The table lists the degree of spin polarisation near the Fermi level, net spin moment per atom and density of states near the Fermi level of 9 crystals of space group I4/mmm, as calculated with PBE in VASP 6.6.1.

```json
[
  {"crystal": "Fe3Pd2", "degree of spin polarisation (%)": 53, "net moment per atom (μB)": 1.760, "DOS within 0.2 eV of the Fermi level (states/eV per atom)": 0.69},
  {"crystal": "Fe2Co3Pt2", "degree of spin polarisation (%)": 68, "net moment per atom (μB)": 1.617, "DOS within 0.2 eV of the Fermi level (states/eV per atom)": 1.07},
  {"crystal": "Fe2Pd3", "degree of spin polarisation (%)": 73, "net moment per atom (μB)": 1.439, "DOS within 0.2 eV of the Fermi level (states/eV per atom)": 0.98},
  {"crystal": "FeNi2", "degree of spin polarisation (%)": 59, "net moment per atom (μB)": 1.280, "DOS within 0.2 eV of the Fermi level (states/eV per atom)": 0.82},
  {"crystal": "CaMn2Ge2", "degree of spin polarisation (%)": 32, "net moment per atom (μB)": 0.878, "DOS within 0.2 eV of the Fermi level (states/eV per atom)": 0.55},
  {"crystal": "FeRh2Sb", "degree of spin polarisation (%)": 50, "net moment per atom (μB)": 0.842, "DOS within 0.2 eV of the Fermi level (states/eV per atom)": 0.73},
  {"crystal": "Pr2CuO4", "degree of spin polarisation (%)": 96, "net moment per atom (μB)": 0.505, "DOS within 0.2 eV of the Fermi level (states/eV per atom)": 1.75},
  {"crystal": "KFe2As2", "degree of spin polarisation (%)": 65, "net moment per atom (μB)": 0.329, "DOS within 0.2 eV of the Fermi level (states/eV per atom)": 0.83},
  {"crystal": "Ni2Cu", "degree of spin polarisation (%)": 70, "net moment per atom (μB)": 0.297, "DOS within 0.2 eV of the Fermi level (states/eV per atom)": 1.43}
]
```

Among the crystals listed, Pr2CuO4 has the highest density of states near the Fermi level, at 1.75 states/eV per atom, and CaMn2Ge2 the lowest, at 0.55 states/eV per atom. A general tendency is observed for the density of states near the Fermi level and the degree of spin polarisation near the Fermi level to rise together.

One departure is seen for Fe2Co3Pt2, whose density of states near the Fermi level of 1.07 states/eV per atom is higher than the 0.98 states/eV per atom of Fe2Pd3, while its degree of spin polarisation near the Fermi level of 68 % is lower than the 73 % of Fe2Pd3. A mean density of states near the Fermi level of 0.85 states/eV per atom is found for the 6 crystals that contain iron. The others average 1.24 states/eV per atom.